# Formation energy, density and volume per atom for a set of crystals that contain indium

The table below lists the formation energy, density and volume per atom of 11 crystals that contain indium, calculated with PBEsol in SIESTA 5.4.2.

| crystal | structure | formation energy (eV/atom) | density (g/cm³) | volume per atom (Å³) |
|---|---|---|---|---|
| Al2InBi3 | P6/mmm | 0.1725 | 8.14 | 27.07 |
| In5As2P3 | R3m | −0.1985 | 5.05 | 26.86 |
| AlIn3As2P2 | R3m | −0.2473 | 4.70 | 25.75 |
| InAgAuSn | P3m1 | −0.0746 | 9.97 | 22.42 |
| InAg | P4mm | 0.0282 | 9.14 | 20.22 |
| InAgAu4 | P-6m2 | −0.0647 | 15.55 | 17.99 |
| In6PN5 | Cm | −0.0966 | 6.32 | 17.31 |
| Al3In3P2N4 | P3m1 | −0.4638 | 4.60 | 16.34 |
| InCuPd | P3m1 | −0.2050 | 10.14 | 15.54 |
| AlInF6 | R-3 | −3.0477 | 4.40 | 12.07 |
| Al2GaInO6 | P-6m2 | −2.0888 | 5.01 | 11.09 |

As a rule, the formation energy tends to be higher where the density is higher. Against the tendency, the formation energy of InCuPd is lower than that of Al2InBi3 (−0.2050 eV/atom against 0.1725 eV/atom), even though InCuPd has the higher density (10.14 g/cm³ against 8.14 g/cm³). Compare In5As2P3 (density 5.05 g/cm³, formation energy −0.1985 eV/atom) with Al2GaInO6 (density 5.01 g/cm³, formation energy −2.0888 eV/atom): close in the first, clearly apart in the second.